Using the unnamed code with PBEsol, I obtained the change in volume per atom and distance to the site's neighbours of 18 point defects in crystals that contain oxygen, listed in the table below.

```
crystal     crystal structure                                                             defect  change in volume (%)  mean distance to neighbours (Å)
VO2                    rutile                                                             25% Se                  21.7                            2.524
ZrHfSi2O8                  Cm                                         Nb-doped, cell of 36 atoms                   3.4                            2.038
MgZn2O3                  Pmm2                                         La-doped, cell of 48 atoms                   3.1                            2.255
GeBi2O5                Cmc2_1                                         Sb-doped, cell of 32 atoms                   3.0                            1.993
LuCu2O4                I4_1/a                                         Cd-doped, cell of 28 atoms                   2.8                            2.178
HfO2                   Pca2_1                                                            12.5% Y                   2.6                            2.279
BaSr2Ti3O9              P-3m1                                         Sc-doped, cell of 30 atoms                   2.6                            2.055
MgAlInO4                  R3m                                         Ge-doped, cell of 28 atoms                   2.4                            1.914
LaYO3                     R32                                         Sr-doped, cell of 30 atoms                   1.7                            2.516
SiGe3O8                  C2/m                                         Al-doped, cell of 48 atoms                   1.0                            1.887
WO3                      Pmmn  Nb-doped, −1% biaxial strain in the (100) plane, cell of 32 atoms                   0.8                            1.961
NaTi2BiO6                  R3                                                           12.5% Nb                   0.6                            1.985
ScZn3AlO6                 R3m                                         Ga-doped, cell of 44 atoms                   0.6                            1.894
HfTiO4                 P2_1/m                                          N-doped, cell of 24 atoms                   0.1                            2.117
Ta2NiO6              P4_2/mnm                                                           12.5% Cr                   0.0                            1.992
TaInO4                   P2/c                                         Re-doped, cell of 24 atoms                  -0.1                            1.966
Y2Si2O7                P2_1/m                                          B-doped, cell of 44 atoms                  -1.1                            1.477
Cu2O                    Pn-3m                                                           12.5% Be                  -7.6                            1.546
```

The change in volume per atom ranges from -7.6 % for Cu2O with 12.5% Be to 21.7 % for VO2 with 25% Se. As a rule, though with some exceptions, I find a larger distance to the site's neighbours for crystals whose change in volume per atom is larger. This does not hold for Nb-doped ZrHfSi2O8 and Sr-doped LaYO3. Although the change in volume per atom of Nb-doped ZrHfSi2O8 is larger (3.4 % compared with 1.7 %), its distance to the site's neighbours of 2.038 Å is smaller than the 2.516 Å of Sr-doped LaYO3.